### Table of mean nearest-neighbour distance and density for crystals that contain copper

The table below holds the mean nearest-neighbour distance and density for 19 crystals that contain copper. All values are computed with PBEsol+U in VASP.

```json
[
  {"crystal": "VCu3Se4", "structure": "P-43m", "mean nearest-neighbour distance (Å)": 2.36, "density (g/cm³)": 5.39},
  {"crystal": "NaCuO2", "structure": "C2/m", "mean nearest-neighbour distance (Å)": 1.95, "density (g/cm³)": 4.38},
  {"crystal": "Zn2AlCuTe4", "structure": "I-42m", "mean nearest-neighbour distance (Å)": 2.58, "density (g/cm³)": 5.59},
  {"crystal": "Cu2ZnSnSe4", "structure": "I-42m", "mean nearest-neighbour distance (Å)": 2.42, "density (g/cm³)": 5.77},
  {"crystal": "CuI", "structure": "zinc blende", "mean nearest-neighbour distance (Å)": 2.58, "density (g/cm³)": 5.96},
  {"crystal": "VCu3Te4", "structure": "P-43m", "mean nearest-neighbour distance (Å)": 2.54, "density (g/cm³)": 6.23},
  {"crystal": "AlGaCu2Se4", "structure": "I-4", "mean nearest-neighbour distance (Å)": 2.40, "density (g/cm³)": 5.22},
  {"crystal": "LaCuO2", "structure": "R-3m", "mean nearest-neighbour distance (Å)": 1.94, "density (g/cm³)": 5.53},
  {"crystal": "MgZnAlCuTe4", "structure": "I-4", "mean nearest-neighbour distance (Å)": 2.62, "density (g/cm³)": 5.01},
  {"crystal": "AlCuO2", "structure": "P6_3/mmc", "mean nearest-neighbour distance (Å)": 1.86, "density (g/cm³)": 5.15},
  {"crystal": "AlCuS2", "structure": "I-42d", "mean nearest-neighbour distance (Å)": 2.27, "density (g/cm³)": 3.54},
  {"crystal": "AlGaCu2Te4", "structure": "I-4", "mean nearest-neighbour distance (Å)": 2.57, "density (g/cm³)": 5.67},
  {"crystal": "LaCu2BiSe2O2", "structure": "P4mm", "mean nearest-neighbour distance (Å)": 2.40, "density (g/cm³)": 8.04},
  {"crystal": "CuGeO2", "structure": "P4/nmm", "mean nearest-neighbour distance (Å)": 2.00, "density (g/cm³)": 5.03},
  {"crystal": "Cu2ZnSnSe4", "structure": "I-4", "mean nearest-neighbour distance (Å)": 2.42, "density (g/cm³)": 5.79},
  {"crystal": "CeCu2BiSe2O2", "structure": "P4mm", "mean nearest-neighbour distance (Å)": 2.40, "density (g/cm³)": 8.25},
  {"crystal": "CdCu2GeSe4", "structure": "I-42m", "mean nearest-neighbour distance (Å)": 2.42, "density (g/cm³)": 5.75},
  {"crystal": "InCuO2", "structure": "P6_3/mmc", "mean nearest-neighbour distance (Å)": 1.91, "density (g/cm³)": 6.41},
  {"crystal": "ZnCu2GeTe4", "structure": "I-4", "mean nearest-neighbour distance (Å)": 2.56, "density (g/cm³)": 6.06}
]
```

The density ranges from 3.54 g/cm³ for AlCuS2 up to 8.25 g/cm³ for CeCu2BiSe2O2. Knowing the density of a crystal in this table tells little about its mean nearest-neighbour distance. Of the crystals in the table, 6 contain aluminium. Their mean density is 5.03 g/cm³, while the others average 6.05 g/cm³.